Volume per atom and density of crystals of the CsCl type

Listed below are the volume per atom and density of 16 crystals of the CsCl type, as calculated using BLYP and the VASP code.

```
crystal  volume per atom (Å³)  density (g/cm³)
PbTe                     35.2                8
KBr                      35.1                3
PbSe                     29.5                8
YHg                      27.2                9
PbS                      26.4                8
NaCl                     22.5                2
TaTe                     21.3               12
ScAl                     19.9                3
InPd                     19.6                9
TiAl                     16.7                4
AlP                      16.5                3
AlRu                     14.0                8
ZnCu                     13.8                8
TiCo                     13.7                6
AlNi                     12.5                6
CoO                       9.3                7
```

A comparison of the density with the volume per atom reveals no clear trend for the crystals listed. Throughout, the density is obtained as the mean atomic mass over the volume per atom, multiplied by 1.6605 to convert from u/Å³ to g/cm³. The mean volume per atom is 30.4 Å³ for the 3 crystals that contain lead and 18.6 Å³ for the rest of the set.